For 13 films with (001) faces that contain oxygen we tabulate the band gap and electron affinity. These are computed results, obtained with r2SCAN using VASP 6.6.1.

| crystal | crystal structure | film | band gap (eV) | electron affinity (eV) |
|---|---|---|---|---|
| CaSO4(001) | Cmcm | 14.0 Å | 6.4 | 1.09 |
| ScTaO4(001) | P2_1 | 5.1 Å | 3.6 | 1.11 |
| MgO(001) | rock salt | 6.2 Å | 4.2 | 1.30 |
| BaWO4(001) | I4_1/a | 6.3 Å | 5.1 | 1.99 |
| Th2CeO6(001) | Immm | 17.5 Å | 1.9 | 2.70 |
| LaNbO4(001) | I4_1/a | 8.8 Å | 4.4 | 2.73 |
| Al2Ge2O7(001) | C2/c | 4.6 Å | 4.0 | 2.84 |
| NaSbO2(001) | C2/c | 10.9 Å | 2.0 | 2.90 |
| Sb2O3(001) | Pccn | 10.8 Å | 2.1 | 3.29 |
| NbAlO4(001) | C2/m | 18.5 Å | 3.7 | 3.50 |
| SiO2(001) | rutile | 8.0 Å | 3.4 | 3.70 |
| TaVO5(001) | P2_1/m | 12.4 Å | 0.8 | 5.36 |
| PbO2(001) | rutile | 5.1 Å | 0.5 | 6.09 |

The electron affinity and the band gap tend to move in opposite directions: a larger electron affinity mostly goes with a smaller band gap. The trend does not hold for NbAlO4(001) and Th2CeO6(001). Although the electron affinity of NbAlO4(001) is larger (3.50 eV against 2.70 eV), its band gap of 3.7 eV is larger than the 1.9 eV of Th2CeO6(001). Compare Th2CeO6(001) and LaNbO4(001): their electron affinities are almost equal, at 2.70 eV and 2.73 eV, whereas their band gaps differ markedly, at 1.9 eV and 4.4 eV. Of the crystals listed, PbO2(001) has the largest electron affinity (6.09 eV) and CaSO4(001) the smallest (1.09 eV).